### Calculated distance to the site's neighbours, substitution energy and maximum atomic spin moment of point defects in crystals that contain oxygen

Calculations with PBEsol in VASP 6.6.1 gave the distance to the site's neighbours, substitution energy and maximum atomic spin moment of 11 point defects in crystals that contain oxygen. The table shows the results.

```
crystal    crystal structure                                                                defect  mean distance to neighbours (Å)  substitution energy (eV)  max. spin moment of an atom (μB)
ZrHfSi2O8              I-4m2                                            Sb-doped, cell of 36 atoms                             1.94                     7.329                               0.2
SiO2                   I-42d                                             H-doped, cell of 24 atoms                             1.77                     6.761                               0.2
MgO                rock salt                                            Ag-doped, cell of 32 atoms                             2.23                     6.714                               0.4
BaSrTi2O6               P4mm                                             N-doped, cell of 30 atoms                             1.98                     5.192                               0.4
K2NiO2                I4/mmm      P-doped, −1% biaxial strain in the (001) plane, cell of 25 atoms                             1.99                     4.429                               1.2
GeSnO4                  Cmmm                                             N-doped, cell of 24 atoms                             2.02                     4.312                               0.6
LaNbO4                  C2/c                                            Sr-doped, cell of 24 atoms                             2.55                     4.163                               0.1
VO2                 P4_2/mnm                                            Ru-doped, cell of 24 atoms                             1.98                     3.735                               0.8
MnO                     R-3m  Ag-doped, −3.6% biaxial strain in the (0001) plane, cell of 28 atoms                             2.42                     1.455                               4.3
TaCrO4                  Cmmm                                            Nb-doped, cell of 24 atoms                             1.99                     0.485                               2.7
ZnNi2O4               I4_1/a                                            In-doped, cell of 28 atoms                             2.05                     0.166                               0.9
```

The maximum atomic spin moment ranges from 0.1 μB for Sr-doped LaNbO4 to 4.3 μB for Ag-doped MnO. The maximum atomic spin moment tends to fall as the substitution energy rises. When the substitution energy is higher, the maximum atomic spin moment is mostly smaller. An exception is Ag-doped MgO. Its substitution energy of 6.714 eV is higher than the 4.163 eV of Sr-doped LaNbO4. Its maximum atomic spin moment of 0.4 μB is larger than the 0.1 μB of Sr-doped LaNbO4. This is not the only exception. For P-doped K2NiO2 and Ru-doped VO2, the substitution energy is 4.429 eV and 3.735 eV, so P-doped K2NiO2 has the higher substitution energy. The maximum atomic spin moment is 1.2 μB for P-doped K2NiO2 and 0.8 μB for Ru-doped VO2, so the maximum atomic spin moment of P-doped K2NiO2 is larger. All defects are neutral, and their energies refer to exchange of atoms with the pure elements.